For 16 crystals that contain gallium, the band gap, maximum zone-centre phonon frequency without LO shift and minimum optical phonon frequency were calculated with optB88-vdW, using SIESTA 5.4.2. The results are given in the following table.

```
crystal,structure,band gap (eV),"max. phonon at Γ, no LO shift (cm⁻¹)",min. optical phonon at Γ (cm⁻¹)
GaP,Fmm2,0.0,415.80,-167.2
Ga3InSe2S2,P3m1,0.7,317.40,16.4
GaSn,I-4m2,0.0,126.64,34.2
GaInS2,R3m,0.7,314.78,51.2
GaInAsP,P3m1,0.0,308.78,52.6
GaInP2,P3m1,0.3,339.05,59.0
Ga2AsP,P-4m2,0.6,348.00,61.5
YGaN2,R-3m,1.6,572.29,91.3
GaInN2,R-3m,0.1,526.55,95.2
GaBAsP,R3m,0.9,695.04,98.5
Li2GaAu,F-43m,0.0,409.47,127.2
Li2GaPd,F-43m,0.0,422.08,138.2
Li2GaPt,F-43m,0.0,447.72,139.1
GaBP2,P-4m2,0.5,655.95,164.2
Li2GaIr,F-43m,0.0,429.75,169.2
GaAlN2,P3m1,2.7,690.83,184.5
```

The minimum optical phonon frequency was highest for GaAlN2, at 184.5 cm⁻¹, and lowest for GaP, at −167.2 cm⁻¹. On the whole, the maximum zone-centre phonon frequency without LO shift increased with the minimum optical phonon frequency, so that crystals with a higher minimum optical phonon frequency mostly had a higher maximum zone-centre phonon frequency without LO shift. This did not hold for Li2GaIr and GaBAsP. The minimum optical phonon frequency of Li2GaIr, 169.2 cm⁻¹, exceeded that of GaBAsP, 98.5 cm⁻¹, but the maximum zone-centre phonon frequency without LO shift of Li2GaIr was lower, at 429.75 cm⁻¹ against 695.04 cm⁻¹. Averaged over the 4 crystals that contain lithium, the minimum optical phonon frequency was 143.4 cm⁻¹, compared with 61.8 cm⁻¹ for the remaining crystals. Where a frequency in the table appeared as a negative number, it stood for an imaginary frequency, and the structure was therefore not stable in that form. Whether all of these crystals could be prepared was not shown by the calculations, and several existed only in theory.